**Distance to the site's neighbours, change in volume per atom and density of states near the Fermi level for a set of point defects in crystals that contain copper**

PBEsol calculations in the unnamed plane-wave code gave the distance to the site's neighbours, change in volume per atom and density of states near the Fermi level listed here for 10 point defects in crystals that contain copper.

| crystal | crystal structure | defect | mean distance to neighbours (Å) | change in volume (%) | DOS within 0.4 eV of the Fermi level (states/eV per atom) |
|---|---|---|---|---|---|
| CaCu2O3 | Pmmn | 8.33% H | 1.6077 | -1.079 | 0.3 |
| NiCu2SnSe4 | I-4 | Al-doped, cell of 32 atoms | 2.4234 | -1.623 | 0.6 |
| MnCuSb | I-4m2 | Ge-doped, cell of 24 atoms | 2.4972 | -1.975 | 0.4 |
| Cu3AsS4 | Pmn2_1 | Br-doped, cell of 32 atoms | 2.5846 | 2.141 | 0.4 |
| ZrTiCu2 | Cm | 16.7% Ag | 2.7095 | -0.031 | 1.0 |
| Ca2Al7Cu | Cmm2 | Sn-doped, cell of 30 atoms | 2.7290 | 1.496 | 0.3 |
| Cu5AgSn2 | Amm2 | 20% Au | 2.8193 | 6.229 | 0.3 |
| CuPd2Sn | Pmmm | 12.5% Au | 2.8340 | 1.428 | 0.5 |
| NiCuAgSn | Pm | 12.5% In | 2.8469 | 1.747 | 0.4 |
| AlCu | C2/m | Pb-doped, cell of 30 atoms | 2.8577 | 2.917 | 0.2 |

At the extremes of distance to the site's neighbours stand Pb-doped AlCu with 2.8577 Å and CaCu2O3 with 8.33% H with 1.6077 Å. In most pairs of crystals, the one with the larger change in volume per atom also has the larger distance to the site's neighbours. Br-doped Cu3AsS4 goes against this: its change in volume per atom is larger than that of CuPd2Sn with 12.5% Au (2.141 % against 1.428 %), yet its distance to the site's neighbours is smaller (2.5846 Å against 2.8340 Å). CaCu2O3 with 8.33% H is another exception: its change in volume per atom is larger than that of Ge-doped MnCuSb (-1.079 % against -1.975 %), yet its distance to the site's neighbours of 1.6077 Å is smaller than the 2.4972 Å of Ge-doped MnCuSb.